Calculated ionisation energy, minimum direct gap and electron affinity of films with (11-20) faces

None of the numbers below were measured. The ionisation energy, minimum direct gap and electron affinity of these 20 films with (11-20) faces were calculated with HSE06@PBE in GPAW 26.7.0. The crystal structures were relaxed beforehand with PBEsol, a different method from the one used for these values.

```json
[
  {"crystal": "Cs2NaBr3(11-20)", "crystal structure": "P-3m1", "film": "9.5 Å", "ionisation energy (eV)": 6.384, "minimum direct gap (eV)": 4.975, "electron affinity (eV)": 1.4},
  {"crystal": "Li2HCl(11-20)", "crystal structure": "R-3m", "film": "15.0 Å", "ionisation energy (eV)": 6.239, "minimum direct gap (eV)": 4.874, "electron affinity (eV)": 1.5},
  {"crystal": "K2Be2AsP(11-20)", "crystal structure": "P-6m2", "film": "3.8 Å", "ionisation energy (eV)": 3.862, "minimum direct gap (eV)": 2.216, "electron affinity (eV)": 1.6},
  {"crystal": "Na2Li2TeSe(11-20)", "crystal structure": "R3m", "film": "4.7 Å", "ionisation energy (eV)": 4.901, "minimum direct gap (eV)": 3.159, "electron affinity (eV)": 1.8},
  {"crystal": "LiAlO2(11-20)", "crystal structure": "R-3m", "film": "7.0 Å", "ionisation energy (eV)": 6.948, "minimum direct gap (eV)": 4.914, "electron affinity (eV)": 2.0},
  {"crystal": "K4PdPt(11-20)", "crystal structure": "R-3m", "film": "8.0 Å", "ionisation energy (eV)": 3.311, "minimum direct gap (eV)": 1.084, "electron affinity (eV)": 2.3},
  {"crystal": "MgCdTe2(11-20)", "crystal structure": "P3m1", "film": "6.9 Å", "ionisation energy (eV)": 6.051, "minimum direct gap (eV)": 2.925, "electron affinity (eV)": 3.1},
  {"crystal": "Mg2Zn2Se3O(11-20)", "crystal structure": "–", "film": "8 Å, O at the surface", "ionisation energy (eV)": 6.370, "minimum direct gap (eV)": 3.231, "electron affinity (eV)": 3.1},
  {"crystal": "In2AsP(11-20)", "crystal structure": "P3m1", "film": "4.2 Å", "ionisation energy (eV)": 5.809, "minimum direct gap (eV)": 2.484, "electron affinity (eV)": 3.3},
  {"crystal": "HfSiC2(11-20)", "crystal structure": "P6_3mc", "film": "5.0 Å", "ionisation energy (eV)": 4.261, "minimum direct gap (eV)": 0.916, "electron affinity (eV)": 3.3},
  {"crystal": "Mg3P2(11-20)", "crystal structure": "P-3m1", "film": "6.2 Å", "ionisation energy (eV)": 5.023, "minimum direct gap (eV)": 1.334, "electron affinity (eV)": 3.7},
  {"crystal": "MgCdSe2(11-20)", "crystal structure": "P3m1", "film": "8.5 Å", "ionisation energy (eV)": 6.597, "minimum direct gap (eV)": 2.887, "electron affinity (eV)": 3.7},
  {"crystal": "Pb3TeSeS(11-20)", "crystal structure": "P3m1", "film": "10.9 Å", "ionisation energy (eV)": 4.835, "minimum direct gap (eV)": 1.264, "electron affinity (eV)": 3.8},
  {"crystal": "CdSe(11-20)", "crystal structure": "wurtzite", "film": "6.4 Å", "ionisation energy (eV)": 6.391, "minimum direct gap (eV)": 2.567, "electron affinity (eV)": 3.8},
  {"crystal": "GeS(11-20)", "crystal structure": "R3m", "film": "11.3 Å", "ionisation energy (eV)": 5.069, "minimum direct gap (eV)": 1.264, "electron affinity (eV)": 3.8},
  {"crystal": "Cd2SeS(11-20)", "crystal structure": "R3m", "film": "6.3 Å", "ionisation energy (eV)": 6.325, "minimum direct gap (eV)": 2.454, "electron affinity (eV)": 3.9},
  {"crystal": "ZnSiN2(11-20)", "crystal structure": "R3m", "film": "7.6 Å", "ionisation energy (eV)": 6.475, "minimum direct gap (eV)": 2.579, "electron affinity (eV)": 3.9},
  {"crystal": "TlBiTeSe(11-20)", "crystal structure": "R3m", "film": "6.6 Å", "ionisation energy (eV)": 4.620, "minimum direct gap (eV)": 0.754, "electron affinity (eV)": 4.0},
  {"crystal": "CdHgS2(11-20)", "crystal structure": "R3m", "film": "6.2 Å", "ionisation energy (eV)": 6.298, "minimum direct gap (eV)": 2.156, "electron affinity (eV)": 4.1},
  {"crystal": "AlAs(11-20)", "crystal structure": "wurtzite", "film": "6.0 Å", "ionisation energy (eV)": 5.852, "minimum direct gap (eV)": 2.012, "electron affinity (eV)": 4.2}
]
```

Cs2NaBr3(11-20) has the largest minimum direct gap in the table, at 4.975 eV, and TlBiTeSe(11-20) the smallest, at 0.754 eV. Crystals with a higher ionisation energy tend to have a larger minimum direct gap as well, though not in every case. Compare CdHgS2(11-20) with Na2Li2TeSe(11-20). CdHgS2(11-20) has a higher ionisation energy, 6.298 eV against 4.901 eV, and still its minimum direct gap, at 2.156 eV, is smaller than that of Na2Li2TeSe(11-20), at 3.159 eV. With 6.384 eV and 6.370 eV, Cs2NaBr3(11-20) and Mg2Zn2Se3O(11-20) are almost twins in ionisation energy. Their minimum direct gap is another matter: 4.975 eV for Cs2NaBr3(11-20), 3.231 eV for Mg2Zn2Se3O(11-20). Averaged over the 3 crystals that contain lithium, the minimum direct gap is 4.316 eV. Averaged over all the others, it is 2.182 eV.